# Calculated band gaps of crystals that contain oxygen

In this section we turn to 9 crystals that contain oxygen, whose band gaps were calculated with LDA (VWN) using FLEUR and are set out in the table below. The geometries on which these values rest were obtained earlier by relaxation with PBEsol. The column of mean atomic masses is derived from the formulae and does not depend on the calculations.

```
crystal,structure,mean atomic mass (u),band gap (eV)
Na2O,antifluorite,20.66,1.9
MgZnO2,R-3m,30.42,2.6
MgZnO2,P4/mmm,30.42,1.6
ScZnGaO4,R3m,34.87,2.4
Ga2CdO4,spinel,45.12,1.7
BaRuO3,cubic perovskite,57.28,0.0
MoSeO,P4/nmm,63.64,0.0
In2O,Pn-3m,81.88,0.0
MgPb3O4,P4/mmm,88.74,0.0
```

A tendency can be seen between the two properties, in that a higher mean atomic mass usually comes with a smaller band gap. A departure from this tendency is seen for MgZnO2 (R-3m) and Na2O. Of the two, MgZnO2 (R-3m) has the higher mean atomic mass, 30.42 u compared with 20.66 u, whereas its band gap, 2.6 eV, is larger than the 1.9 eV of Na2O. The 3 crystals that contain zinc have a mean band gap of 2.2 eV, whereas the others average 0.6 eV.